Below are mean nearest-neighbour distance and surface energy of 11 films with (001) faces that contain indium. None of the values is measured. They were computed in UPET 0.3.1 with PET-OMat-S.

```
crystal           crystal structure    film  mean nearest-neighbour distance (Å)  surface energy (J/m²)
InP(001)                  rock salt   8.2 Å                                 2.70                  0.342
SrIn2Pt(001)                   Cmcm  12.0 Å                                 2.88                  0.743
InSb(001)                      Pa-3  11.9 Å                                 2.84                  0.279
In2Ni3Bi2(001)                 C2/m   5.1 Å                                 2.58                  0.638
Ta4InTe4Se4(001)              F-43m   5.6 Å                                 2.65                  0.220
In(001)                         fcc  16.8 Å                                 3.35                  0.299
In2WO6(001)                P4_2/mnm  14.5 Å                                 2.00                  1.161
AlGaInN3(001)                  P2_1  14.6 Å                                 1.93                  1.823
InN(001)                  rock salt   7.0 Å                                 2.32                  0.670
ScInN2(001)                I4_1/amd   4.5 Å                                 2.21                  0.890
GaInO3(001)                    C2/m   5.9 Å                                 1.91                  1.069
```

The surface energy and the mean nearest-neighbour distance tend to move in opposite directions. Crystals with a higher surface energy mostly have a smaller mean nearest-neighbour distance. SrIn2Pt(001) goes against this trend. Its surface energy is higher than that of Ta4InTe4Se4(001), 0.743 J/m² against 0.220 J/m². Yet its mean nearest-neighbour distance is larger, 2.88 Å against 2.65 Å. Mean surface energy: 1.128 J/m² for the 3 crystals that contain nitrogen, 0.594 J/m² for all others.